Results of a calculation of substitution energy and maximum gap near the Fermi level for silicon-doped crystals

The following table gives calculated values of substitution energy and maximum gap near the Fermi level for 15 silicon-doped crystals. The calculations were carried out in ABINIT at the PBE level.

```
crystal      crystal structure                                                                defect  substitution energy (eV)  max. gap near the Fermi level (eV)
Al5GaN6                     R3                                            Si-doped, cell of 48 atoms                     2.840                                3.49
AlGa4B3N8                 Pmm2                                            Si-doped, cell of 32 atoms                     0.191                                2.80
TaAlO4                  I4_1md                                            Si-doped, cell of 36 atoms                     2.547                                2.48
YAl4GaN6                    Cm                                            Si-doped, cell of 24 atoms                     2.599                                2.36
AlGa2N3                   P3m1                                            Si-doped, cell of 24 atoms                     0.312                                2.18
Al3Ga2InN6                  Cm                                            Si-doped, cell of 24 atoms                    -0.062                                1.61
Al2Ga3As2P3                 Cm                                            Si-doped, cell of 30 atoms                     1.951                                1.32
AlInO3                      Cm                                            Si-doped, cell of 30 atoms                     1.905                                1.23
AlInP2                    P3m1                                            Si-doped, cell of 36 atoms                     1.882                                1.04
Al4C3                     R-3m                                            Si-doped, cell of 28 atoms                     1.885                                0.83
Ga6AsN5                   P31m                                            Si-doped, cell of 36 atoms                     0.106                                0.80
AlGaAg2O4                P-3m1                                            Si-doped, cell of 32 atoms                     1.865                                0.67
GaInP2                     R3m  Si-doped, +1.5% biaxial strain in the (0001) plane, cell of 28 atoms                     1.574                                0.58
Ga4AsP3                   R-3m                                            Si-doped, cell of 32 atoms                     0.921                                0.32
Al2Ga2P3N                   C2                                            Si-doped, cell of 32 atoms                     2.728                                0.22
```

No evident connection between the maximum gap near the Fermi level and the substitution energy can be read from the table. The substitution energy spans a range from -0.062 eV for Si-doped Al3Ga2InN6 up to 2.840 eV for Si-doped Al5GaN6. The defect energies are for neutral defects, with atoms exchanged against the pure elements.